## Crystals that contain nitrogen: elastic constant C11 and minimum optical phonon frequency

Listed below are the elastic constant C11 and minimum optical phonon frequency of 17 crystals that contain nitrogen, as calculated in tblite with GFN1-xTB. The column for the mean atomic mass is derived from the formula of each crystal rather than from the calculations.

```
crystal    structure  C11 (GPa)  mean atomic mass (u)  min. optical phonon at Γ (cm⁻¹)
B6PN5             R3      717.3                  13.8                            364.9
ZrSi5N8          I-4      249.4                  24.6                            108.7
Si2PbN4        I-42d      201.1                  45.6                             86.5
TiSi5N8        F-43m      378.8                  21.5                            225.8
ScGa3N4        Pm-3m      245.4                  38.8                            104.5
B6PN5          P-6m2      663.1                  13.8                           −875.1
ScIn5N6         P31m      133.1                  58.6                             72.1
B4PN3          P-43m      538.3                  14.5                            456.8
B6PN5          P-62m      749.5                  13.8                           −231.0
TiIn3N4        Pm-3m      295.2                  56.0                           −284.5
TiSi5N8          I-4      275.5                  21.5                            181.3
V5CN4           I4/m      291.3                  32.3                            101.7
B4P3N          P-43m      366.1                  18.8                            302.5
Si5CN8          R-3m      416.5                  18.9                           −699.4
Si4GeSnN8        R3m      424.5                  29.7                            176.6
V4C3N          Pm-3m      394.8                  31.7                            181.9
B2AsN           P3m1      377.2                  27.6                            202.2
```

The elastic constant C11 ranges from 133.1 GPa for ScIn5N6 to 749.5 GPa for B6PN5 (P-62m). As a general tendency, rather than a rule, the crystals with a higher elastic constant C11 are those with a lower mean atomic mass. Si4GeSnN8 departs from this tendency: its elastic constant C11 is higher than that of B4P3N (424.5 GPa against 366.1 GPa), yet its mean atomic mass is higher (29.7 u against 18.8 u). In elastic constant C11, TiIn3N4 and V5CN4 are almost equal, at 295.2 GPa and 291.3 GPa. In mean atomic mass, by contrast, they differ distinctly, at 56.0 u and 32.3 u. Averaged over the 5 crystals that contain phosphorus, the elastic constant C11 is 606.9 GPa. For the others, the mean is 306.9 GPa. The table lists the computed phonon frequencies. A negative value corresponds to an imaginary frequency, and from this it follows that the structure is not stable in this arrangement.